Calculated elastic constant C33, transverse speed of sound and density of states near the Fermi level for crystals of space group P4mm that contain germanium

For 8 crystals of space group P4mm that contain germanium, the elastic constant C33, transverse speed of sound and density of states near the Fermi level were calculated with PBEsol, using GPAW, and are collected in the following table.

```
crystal    C33 (GPa)  transverse speed of sound (km/s)  DOS within 0.2 eV of the Fermi level (states/eV per atom)
TiWGe2         346.0                             3.045                                                       0.51
NbWSi3Ge       439.4                             4.363                                                       0.24
TiTaGe2        362.5                             2.978                                                       0.58
VWSi3Ge        437.7                             4.481                                                       0.32
TiWSi2Ge2      348.9                             3.998                                                       0.34
TiMoGe2        353.0                             3.420                                                       0.48
WMoSi2Ge2      445.4                             4.232                                                       0.15
TaWSi2Ge2      424.8                             3.837                                                       0.24
```

The density of states near the Fermi level is highest for TiTaGe2 (0.58 states/eV per atom) and lowest for WMoSi2Ge2 (0.15 states/eV per atom). A tendency can be seen for the elastic constant C33 to be lower where the density of states near the Fermi level is higher.

This does not hold for TiTaGe2 and TiWSi2Ge2. The density of states near the Fermi level of TiTaGe2 is higher (0.58 states/eV per atom against 0.34 states/eV per atom), but its elastic constant C33 is higher, at 362.5 GPa against 348.9 GPa. A mean density of states near the Fermi level of 0.26 states/eV per atom is found for the 5 crystals that contain silicon, compared with 0.52 states/eV per atom for the rest. Calculations of this kind do not show whether all of these crystals can be made, and some of them exist only on paper.